# Results for crystals of space group P-43m: band gaps

We calculate the band gaps of 7 crystals of space group P-43m with LDA in PySCF 2.15.1, and the table below gives the results. The crystal structures come from an earlier relaxation with PBEsol. The column of mean atomic masses needs no calculation, since the formula fixes it.

```
crystal,band gap (eV),mean atomic mass (u)
Si3GeC4,1.738,26
VCu3S4,1.043,46
Zn3CdTe4,1.011,102
VCu3Se4,0.815,70
ZnCd3Te4,0.725,114
VCu3Te4,0.524,94
Si5C3,0.000,22
```

In this table, band gap and mean atomic mass show no clear relation. The band gap is largest for Si3GeC4, at 1.738 eV, and smallest for Si5C3, at 0.000 eV. With one element moving down its group, the band gap falls each time, as the series VCu3S4 1.043 eV, VCu3Se4 0.815 eV, VCu3Te4 0.524 eV shows.